This table holds the volume per atom and transverse speed of sound that I calculated for 8 crystals of space group P3m1. The calculations were done with MACE-MPA-0 in MACE.

| crystal | volume per atom (Å³) | transverse speed of sound (km/s) |
|---|---|---|
| ScAlAsN | 18.3 | 2.20 |
| Al2Ga3InP6 | 21.8 | 3.34 |
| Nb2WCN2 | 10.7 | 3.50 |
| TiMnBiAs | 20.1 | 2.29 |
| Cr2AlWN4 | 8.9 | 3.75 |
| CuRu | 13.1 | 2.82 |
| Mg3HgSe2S2 | 26.2 | 2.11 |
| MgZn2O3 | 12.3 | 3.05 |

Sorting by volume per atom shows a tendency: the crystals with a larger volume per atom mostly have a lower transverse speed of sound. An exception is Al2Ga3InP6: its volume per atom (21.8 Å³) is larger than that of ScAlAsN (18.3 Å³), yet its transverse speed of sound (3.34 km/s) is higher than that of ScAlAsN (2.20 km/s). For the 3 crystals that contain nitrogen, the volume per atom averages 12.6 Å³. For all other crystals in the table it averages 18.7 Å³.

Some of these crystals exist only on paper, and calculations like these do not show whether they can all be made.